**Computed outward shift of the neighbours, maximum shift of a host atom and defect formation energy for mercury vacancies in crystals that contain sulfur**

We calculate outward shift of the neighbours, maximum shift of a host atom and defect formation energy for 13 mercury vacancies in crystals that contain sulfur with PET-OMat-S, running UPET, and list the results below.

```
crystal,crystal structure,defect,mean outward shift of neighbours (Å),max. shift of a host atom (Å),defect formation energy (eV)
Cd2HgS3,I-4m2,"Hg vacancy, +1% biaxial strain in the (001) plane, cell of 29 atoms",-0.10,0.13,2.71
MgHgS2,R3m,"Hg vacancy, cell of 27 atoms",-0.08,0.16,2.69
CdHgS2,P-4m2,"Hg vacancy, cell of 31 atoms",-0.10,0.15,2.64
AlInHgSe2S2,C2,"Hg vacancy, cell of 34 atoms",-0.26,0.41,2.38
Cd3HgSeS3,P3m1,"Hg vacancy, cell of 31 atoms",-0.13,0.24,2.33
ZnHg2S3,P3m1,"Hg vacancy (site 1 of 2), cell of 23 atoms",-0.12,0.16,2.28
MgZn2HgS4,P3m1,"Hg vacancy, cell of 31 atoms",-0.15,0.17,2.19
Zn2CdHgS4,P3m1,"Hg vacancy, cell of 31 atoms",-0.15,0.16,2.10
ZnHgS2,P3m1,"Hg vacancy (site 3 of 3), cell of 35 atoms",-0.18,0.22,2.08
Mg3HgSeS3,Pm,"Hg vacancy, cell of 31 atoms",-0.37,0.86,2.01
HgPbS2,R3m,"Hg vacancy, cell of 27 atoms",0.15,1.38,1.91
Hg2SeS,P3m1,"Hg vacancy (next to 1 S and 3 Se), cell of 35 atoms",-0.24,0.28,1.74
Hg2TeS,P6_3mc,"Hg vacancy (next to 1 S and 3 Te), cell of 31 atoms",-0.30,0.35,1.17
```

We see a general tendency for a higher defect formation energy to go with a smaller maximum shift of a host atom. Not every pair follows the pattern. For the Hg vacancy in AlInHgSe2S2 and the Hg vacancy in Zn2CdHgS4, the defect formation energies are 2.38 eV and 2.10 eV, so the Hg vacancy in AlInHgSe2S2 has the higher defect formation energy, yet the maximum shifts of a host atom are 0.41 Å and 0.16 Å, and the maximum shift of a host atom of the Hg vacancy in AlInHgSe2S2 is the larger one. We split the table: 4 crystals contain cadmium and average 2.45 eV for the defect formation energy, the remaining ones 2.05 eV. For the defect formation energy, the Hg vacancy in Cd2HgS3 leads the table with 2.71 eV, and the Hg vacancy in Hg2TeS comes last with 1.17 eV.